Here we compare 8 point defects in crystals that contain carbon. For each, the table gives the maximum gap near the Fermi level and maximum shift of a host atom. These were calculated with GFN1-xTB, using tblite.

\begin{tabular}{lrrrr}
\hline
crystal & crystal structure & defect & max. gap near the Fermi level (eV) & max. shift of a host atom (Å) \\
\hline
TiSi4C5 & R3m & C interstitial, cell of 41 atoms & 0.2 & 0.40 \\
Si5SnC6 & P3m1 & Sn interstitial, cell of 37 atoms & 0.5 & 1.48 \\
GeC & P-6m2 & Ge interstitial, cell of 37 atoms & 0.5 & 2.15 \\
Si4SnC5 & R3m & Sn interstitial, cell of 31 atoms & 0.6 & 1.51 \\
Si7SnC8 & Pm & C-on-Si antisite (site 5 of 7), cell of 32 atoms & 1.9 & 0.28 \\
Si3SnC4 & P-43m & Si vacancy, cell of 31 atoms & 2.1 & 0.21 \\
SiC & wurtzite & Li interstitial, −0.75\% biaxial strain in the (0001) plane, cell of 49 atoms & 2.2 & 0.10 \\
GeC7 & P-43m & C-on-Ge antisite, cell of 64 atoms & 4.5 & 0.25 \\
\hline
\end{tabular}

The Ge interstitial in GeC has the largest maximum shift of a host atom here, 2.15 Å. The Li interstitial in SiC has the smallest, 0.10 Å. The maximum gap near the Fermi level and the maximum shift of a host atom tend to move in opposite directions. A larger maximum gap near the Fermi level mostly comes with a smaller maximum shift of a host atom. An exception appears with the Sn interstitial in Si4SnC5 and the C interstitial in TiSi4C5. Of the two, the Sn interstitial in Si4SnC5 has the larger maximum gap near the Fermi level: 0.6 eV versus 0.2 eV. Its maximum shift of a host atom, however, is larger: 1.51 Å versus 0.40 Å.